Each row gives one of 7 point defects in crystals that contain strontium. The columns hold the change in volume per atom and distance to the site's neighbours, as calculated with PET-OMat-S in UPET.

```
crystal     crystal structure                      defect  change in volume (%)  mean distance to neighbours (Å)
Sr2HfRuO6                I4/m                    16.7% Cl                 17.93                           2.6682
SrTiO3                 I4/mcm  In-doped, cell of 40 atoms                  2.50                           2.1210
Sr2ZnMoO6                I4/m   W-doped, cell of 40 atoms                  0.43                           1.9496
Sr2Ni2SiGe               Pmm2  As-doped, cell of 24 atoms                 -0.38                           2.3843
SrHBr                  P4/nmm   S-doped, cell of 48 atoms                 -0.72                           3.1409
Sr3SnO                  Pm-3m   P-doped, cell of 35 atoms                 -1.30                           3.6457
SrCaSn                   Pnma                     12.5% Y                 -1.97                           3.7076
```

The largest distance to the site's neighbours here is 3.7076 Å, for SrCaSn with 12.5% Y. The smallest is 1.9496 Å, for W-doped Sr2ZnMoO6. Where the distance to the site's neighbours is larger, the change in volume per atom is mostly smaller. Sr2HfRuO6 with 16.7% Cl has a larger distance to the site's neighbours than W-doped Sr2ZnMoO6, at 2.6682 Å against 1.9496 Å. Yet its change in volume per atom is larger, at 17.93 % against 0.43 %.